# Volume per atom and formation energy for a set of crystals of space group P2_1

Using Quantum ESPRESSO with PBEsol, I obtained volume per atom and formation energy for 10 crystals of space group P2_1. These are listed in the table. The mean atomic mass is given by the formula and was not part of the calculations.

```
crystal	mean atomic mass (u)	volume per atom (Å³)	formation energy (eV/atom)
Cr2GaAs	62.16	13.100	-0.04
Pt2Bi3P	174.68	22.747	-0.24
MnAlFeAs	53.17	12.537	-0.24
Pd2TeSe2S	88.41	22.854	-0.24
Ni4Si3Ge	48.96	12.130	-0.51
PdRuSi2	65.91	13.114	-0.65
FeCoSi2	42.74	10.672	-0.65
Mg2SiSnN4	31.43	12.151	-0.86
Li2H2SeO5	17.49	11.240	-1.39
YTaO4	55.64	11.707	-3.30
```

The largest value of volume per atom in this set, 22.854 Å³, is that of Pd2TeSe2S. The smallest, 10.672 Å³, is that of FeCoSi2. Crystals with a higher mean atomic mass mostly have a larger volume per atom as well. This does not hold for YTaO4 and Mg2SiSnN4. Although YTaO4 has the higher mean atomic mass (55.64 u against 31.43 u), its volume per atom of 11.707 Å³ is smaller than that of Mg2SiSnN4, 12.151 Å³.